## Band gap and effective hole mass of crystals of space group P6_3mc

The following table contains calculated values of band gap and effective hole mass for 6 crystals of space group P6_3mc. The calculations were carried out in CP2K with PBE+D3(BJ). Before these calculations, the crystal structures had been relaxed with PBE.

| crystal | band gap (eV) | hole mass (mₑ) |
|---|---|---|
| K6HgTe4 | 1.3 | 0.76 |
| K6MgTe4 | 1.9 | 0.84 |
| CdS | 1.1 | 0.31 |
| K6ZnTe4 | 1.6 | 0.77 |
| Li6MgO4 | 4.2 | 1.48 |
| ZnS | 2.0 | 0.39 |

In general, the band gap tends to be larger where the effective hole mass is larger. This is a tendency, not a strict rule. The trend does not hold everywhere. Compared with ZnS, K6ZnTe4 has a larger effective hole mass (0.77 mₑ against 0.39 mₑ), but its band gap is smaller (1.6 eV against 2.0 eV). For Li6MgO4, the effective hole mass is largest in the table, at 1.48 mₑ. For CdS, it is smallest, at 0.31 mₑ.